**Results for films that contain titanium: work function and density of states near the Fermi level**

Calculations with PBEsol, carried out in VASP 6.6.1, provided the work function and density of states near the Fermi level of the 9 films that contain titanium given in the table. The structures used here were obtained from a previous relaxation with PBE.

\begin{tabular}{lrrrr}
\hline
crystal & crystal structure & film & work function (eV) & DOS within 0.2 eV of the Fermi level (states/eV per atom) \\
\hline
TiRu(110) & CsCl type & 8.7 Å & 4.7 & 0.728 \\
ZrTiSi2(010) & P2\_1/m & 5.6 Å & 4.0 & 0.542 \\
TiAl(110) & P4/mmm & 12.0 Å & 4.1 & 0.949 \\
TiSi2(010) & Fddd & 8.3 Å & 4.6 & 0.545 \\
TiVSi4(010) & P2\_1/m & 3.6 Å & 4.5 & 0.572 \\
TiSi(010) & Pnma & 7.3 Å & 4.0 & 0.708 \\
TiTaN2(10-10) & P-3m1 & 7.6 Å & 4.1 & 0.547 \\
Ti2CoNiSi2(100) & Pmn2\_1 & 7.3 Å & 4.5 & 1.097 \\
TiTa2W3(100) & P2/m & 5.6 Å & 3.9 & 1.261 \\
\hline
\end{tabular}

When the crystals are compared by work function, no consistent trend in the density of states near the Fermi level is observed. The work function is largest for TiRu(110) (4.7 eV) and smallest for TiTa2W3(100) (3.9 eV).